Calculated electron affinity and minimum direct gap of sheets that contain tellurium

The table below lists the electron affinity and minimum direct gap of 10 sheets that contain tellurium, calculated with HSEsol in VASP. The structures used here are those obtained from a relaxation with PBE+D3(BJ).

| crystal | form | electron affinity (eV) | minimum direct gap (eV) |
|---|---|---|---|
| Sb2TeSe2 | 3 layers | 4.77 | 0.566 |
| BiSbTe3 | 2 layers | 4.39 | 0.729 |
| Bi3SbTe6 | 2 layers | 4.48 | 0.781 |
| Sb2Te2O | 2 layers | 4.15 | 0.800 |
| Bi2Te3 | 2 layers | 4.52 | 0.844 |
| BiSbTeSe2 | 2 layers | 4.82 | 0.857 |
| Sb2Te3 | 2 layers | 4.09 | 0.955 |
| BiSb3Te6 | single layer | 4.26 | 1.228 |
| GaTe | turned 180°, Te over Ga | 3.95 | 1.933 |
| Ga4TeSe3 | 2 layers | 4.01 | 1.987 |

In most cases, a crystal with a larger electron affinity has a smaller minimum direct gap. Comparing BiSbTeSe2 with BiSbTe3 gives a counterexample. The electron affinity is larger for BiSbTeSe2 (4.82 eV against 4.39 eV), while the minimum direct gap is larger (0.857 eV against 0.729 eV). The 5 crystals that contain bismuth have a mean electron affinity of 4.49 eV, the remaining ones a mean of 4.19 eV.